The formation energy and band gap tabulated here were calculated for 15 crystals that contain sodium. The calculations used PBE and were run in GPAW. Mean atomic masses are included for reference. They are fixed by the composition and do not come from the calculations.

| crystal | formation energy (eV/atom) | mean atomic mass (u) | band gap (eV) |
|---|---|---|---|
| NaLaTeSe (R3m) | −1.569 | 92.12 | 1.74 |
| NaLiGe2 (C2/c) | 0.043 | 43.80 | 0.21 |
| Na6SiO (P-6m2) | −0.184 | 22.75 | 0.00 |
| Na5AgF6 (P2/m) | −2.403 | 28.07 | 2.45 |
| NaInCl4 (R-3m) | −1.208 | 46.60 | 1.65 |
| NaAgAuAs (Amm2) | −0.199 | 100.69 | 0.00 |
| Na2Li4MnCl8 (I4/mmm) | −1.680 | 27.49 | 2.38 |
| NaLaIrO4 (I4mm) | −1.810 | 59.73 | 0.00 |
| Na2InSn (P6_3/mmc) | −0.137 | 69.88 | 0.00 |
| NaCoO2 (R-3m) | −1.292 | 28.48 | 0.90 |
| Na2IrO3 (C2/m) | −1.188 | 47.70 | 0.00 |
| NaScSn (half-Heusler) | 0.169 | 62.22 | 0.00 |
| Na2Ca2SbAs (Pmm2) | −0.524 | 53.80 | 0.00 |
| KNaLa2Ti4O12 (Imm2) | −3.021 | 36.17 | 2.13 |
| Na2Au (I4/mcm) | −0.290 | 80.98 | 0.00 |

Of the crystals listed, NaScSn has the highest formation energy, at 0.169 eV/atom, and KNaLa2Ti4O12 the lowest formation energy, at −3.021 eV/atom. As a rule, though not without exceptions, the crystals with a larger band gap are those with a lower formation energy. One departure from the trend involves NaLiGe2 and NaLaIrO4. The band gap is 0.21 eV for NaLiGe2 and 0.00 eV for NaLaIrO4, whereas the formation energy is 0.043 eV/atom and −1.810 eV/atom respectively, so the formation energy of NaLiGe2 is higher despite its larger band gap.